For 8 films that contain oxygen, I calculated the mean nearest-neighbour distance and surface energy with MACE-MPA-0+D3(BJ) in MACE 0.3.16. The results are in the table below.

| crystal | crystal structure | film | mean nearest-neighbour distance (Å) | surface energy (J/m²) |
|---|---|---|---|---|
| Cu2O(111) | Pn-3m | 4.9 Å | 1.85 | 1.14 |
| TiO2(100) | P4_2/mnm | 11.5 Å | 1.89 | 1.05 |
| Nb2O5(010) | Pmmn | 12.9 Å | 1.89 | 0.91 |
| MgTaNbO6(100) | P4_2nm | 4.8 Å | 1.90 | 1.21 |
| HfO2(100) | rutile | 9.6 Å | 2.02 | 1.46 |
| SnO2(100) | Pbcn | 7.2 Å | 2.02 | 1.93 |
| Ag2O(111) | Pn-3m | 10.9 Å | 2.08 | 0.78 |
| Sr4Bi2O(100) | I4/mmm | 12.6 Å | 2.85 | 0.81 |

The highest surface energy belongs to SnO2(100) (1.93 J/m²), and the lowest surface energy to Ag2O(111) (0.78 J/m²). The mean nearest-neighbour distance does not follow the surface energy in any clear way here.